# Comparing crystals that contain nickel by elastic constant C44, elastic constant C33 and mean nearest-neighbour distance

None of the numbers below were measured. The elastic constant C44, elastic constant C33 and mean nearest-neighbour distance of these 11 crystals that contain nickel were calculated with MACE-MPA-0 in MACE.

```
crystal     structure  C44 (GPa)  C33 (GPa)  mean nearest-neighbour distance (Å)
TiAlNi           P3m1       29.2     236.88                               2.5499
ZnNiPd2        P4/mmm       88.7     175.33                               2.6231
Ca2Zn5Ni5       P-3m1       44.4     161.62                               2.5637
Al2CoNi          P4mm      104.3     260.71                               2.4208
Fe6CoNi5       P4/mmm      110.3     273.42                               2.5198
FeNi4Pd2Pt       P4mm      111.4     260.16                               2.5527
Al4NiPtRu2     P4/mmm       96.5     319.94                               2.5803
AlIn5Ni3         P3m1       34.6     116.67                               2.6195
MnFe7Ni5Pt       P4mm      114.8     263.70                               2.5263
FeNi4Au2         R-3m       56.2     250.85                               2.5558
Ni8Si7Ge           R3       56.8     253.36                               2.3639
```

Of all the crystals here, Al4NiPtRu2 has the highest elastic constant C33 (319.94 GPa) and AlIn5Ni3 the lowest (116.67 GPa). Here elastic constant C33 and elastic constant C44 go hand in hand. Where the elastic constant C33 is higher, the elastic constant C44 is usually higher too. Not every crystal fits. Al4NiPtRu2 has an elastic constant C33 of 319.94 GPa and FeNi4Pd2Pt one of 260.16 GPa, so the elastic constant C33 of Al4NiPtRu2 is higher. Yet the elastic constant C44 of Al4NiPtRu2 is lower: 96.5 GPa against 111.4 GPa. A further case involves TiAlNi and Ca2Zn5Ni5: although TiAlNi has the higher elastic constant C33, 236.88 GPa to the 161.62 GPa of Ca2Zn5Ni5, the elastic constant C44 of TiAlNi is lower, 29.2 GPa against 44.4 GPa. On average, the elastic constant C33 is 281.27 GPa for the 3 crystals that contain platinum and 216.10 GPa for the others. These calculations say nothing about whether each crystal can be made in practice. Some of them exist only on paper.